## A survey of crystals that contain lead: computed volume per atom, band gap, effective electron mass and effective hole mass

The following table reports calculated values of the volume per atom, band gap, effective electron mass and effective hole mass for 12 crystals that contain lead, obtained at the PBEsol level in VASP.

\begin{tabular}{lrrrrr}
\hline
crystal & structure & volume per atom (Å³) & band gap (eV) & electron mass (mₑ) & hole mass (mₑ) \\
\hline
MoPb2O5 & C2/m & 17.214 & 2.6 & 1.068 & 2.030 \\
HfAl2PbO6 & I-42m & 10.259 & 2.4 & 1.003 & 0.740 \\
Mg5PbSe4S2 & Cm & 26.583 & 1.5 & 0.682 & 0.756 \\
BaSn2PbO6 & Imm2 & 13.868 & 1.4 & 0.522 & 2.342 \\
BaZrSnPbO6 & Pmm2 & 14.193 & 3.1 & 0.453 & 0.701 \\
Pb3O4 & P4\_2/mbc & 18.565 & 1.2 & 0.357 & 1.087 \\
Cs2Pb2I3Cl3 & P-4m2 & 42.504 & 1.5 & 0.348 & 0.160 \\
ZrHfSnPbO6 & F-43m & 13.975 & 2.0 & 0.252 & 0.421 \\
Ca3PbSe4 & Pm-3m & 26.249 & 1.0 & 0.135 & 0.104 \\
PbTe & rock salt & 33.418 & 0.6 & 0.124 & 0.100 \\
Ge2Pb3Te5 & R-3m & 30.185 & 0.5 & 0.109 & 0.103 \\
MgPbP2 & I-42d & 26.217 & 0.4 & 0.059 & 0.157 \\
\hline
\end{tabular}

- The largest effective electron mass in the set belongs to MoPb2O5 (1.068 mₑ), and the smallest to MgPbP2 (0.059 mₑ).
- In most of these crystals a larger effective hole mass is matched by a larger effective electron mass, although this holds as a tendency rather than a rule.
- A counterexample is provided by BaSn2PbO6, whose effective hole mass is larger than that of HfAl2PbO6 (2.342 mₑ against 0.740 mₑ) while its effective electron mass is smaller (0.522 mₑ against 1.003 mₑ).
- A mean effective electron mass of 0.609 mₑ is found for the 6 crystals that contain oxygen, whereas the others reach an average of 0.243 mₑ.